For 8 films that contain nitrogen, the table gives the mean nearest-neighbour distance, electron affinity and minimum direct gap. These are calculated values, obtained with r2SCAN+rVV10 in the unnamed code.

```
crystal           crystal structure   film  mean nearest-neighbour distance (Å)  electron affinity (eV)  minimum direct gap (eV)
SiGeN2O(010)                     Cm  6.0 Å                               1.6746                    4.45                    2.439
Al3GaP2N2(11-20)               P3m1  8.7 Å                               2.0294                    3.95                    1.345
Y2ScGaN4(11-20)                 R3m  4.9 Å                               2.0996                    2.79                    0.634
AlN(110)                zinc blende  9.3 Å                               1.8400                    2.76                    3.404
Si2N2O(110)                  Cmc2_1  9.4 Å                               1.6455                    2.70                    4.424
YScInN3(110)                   I4mm  9.4 Å                               2.2447                    2.59                    1.222
ScN(110)                zinc blende  5.1 Å                               2.0348                    2.20                    1.790
ScAlN2(010)                  Pna2_1  6.8 Å                               1.8822                    1.89                    2.886
```

- If we compare two crystals, the one with the larger mean nearest-neighbour distance will in most cases have the smaller minimum direct gap.
- AlN(110) and SiGeN2O(010) go against this. Although AlN(110) has the larger mean nearest-neighbour distance of the two (1.8400 Å and 1.6746 Å), its minimum direct gap of 3.404 eV is larger than the 2.439 eV of SiGeN2O(010).
- The 4 crystals that contain scandium have a mean minimum direct gap of 1.633 eV, the others one of 2.903 eV.
- The minimum direct gap ranges from 0.634 eV for Y2ScGaN4(11-20) up to 4.424 eV for Si2N2O(110).